### Calculated mean nearest-neighbour distance and band gap of crystals of space group P-3m1 that contain selenium

This table collects the calculated mean nearest-neighbour distance and band gap of 8 crystals of space group P-3m1 that contain selenium. All values come from r2SCAN+D3(BJ) calculations carried out in GPAW.

\begin{tabular}{lrr}
\hline
crystal & mean nearest-neighbour distance (Å) & band gap (eV) \\
\hline
Sb4SeS & 2.8309 & 0.000 \\
ZrHfTe2Se2 & 2.7829 & 0.000 \\
In2Se3 & 2.6984 & 0.269 \\
HfSn3Se8 & 2.6922 & 0.460 \\
HfTaSe4 & 2.6291 & 0.000 \\
In2SeS & 2.5807 & 1.061 \\
Ga2SeS & 2.3977 & 1.748 \\
Al2SeS & 2.3773 & 1.576 \\
\hline
\end{tabular}

There is a general tendency for a larger band gap to be accompanied by a smaller mean nearest-neighbour distance. In2Se3 is an exception: its band gap is larger than that of HfTaSe4 (0.269 eV against 0.000 eV), yet its mean nearest-neighbour distance is larger (2.6984 Å against 2.6291 Å). The 4 crystals that contain sulfur have a mean band gap of 1.096 eV, against 0.182 eV for the rest.